## Calculated band gap, density and electronic permittivity of crystals that contain sodium

This table summarises the band gap, density and electronic permittivity of 10 crystals that contain sodium. Each value comes from a PBEsol calculation run in VASP 6.6.1.

```
crystal       structure  band gap (eV)  density (g/cm³)  electronic relative permittivity
Rb2NaTi2AgO6         C2            2.3            4.554                              4.01
Na2TaNbO6           R-3            2.3            5.825                              5.75
NaI           rock salt            3.6            3.812                              3.48
KNa7Se4           P-43m            2.0            2.616                              3.92
NaSrCO3F          P-6m2            3.6            2.943                              2.31
NaCNO               R3m            4.4            1.902                              2.20
Na2Cd3S4          P-43m            1.3            3.831                              5.36
Na3NbS4           P-43m            2.9            1.494                              2.37
Na4CrSO8           Amm2            2.7            2.755                              2.61
Cs2NaInF6         Fm-3m            5.5            4.925                              2.38
```

At 5.5 eV, the band gap of Cs2NaInF6 is the largest in the set. At the other end, Na2Cd3S4 has a band gap of 1.3 eV. The band gap and the electronic permittivity broadly move in opposite directions: crystals with a larger band gap mostly show a lower electronic permittivity. Cs2NaInF6 and NaSrCO3F go against this tendency. Cs2NaInF6 has the larger band gap (5.5 eV against 3.6 eV), yet its electronic permittivity is higher (2.38 against 2.31). The 3 crystals that contain sulfur have a mean band gap of 2.3 eV, compared with 3.4 eV for the rest.

As is usual for PBEsol, the band gaps here are likely to be smaller than those measured.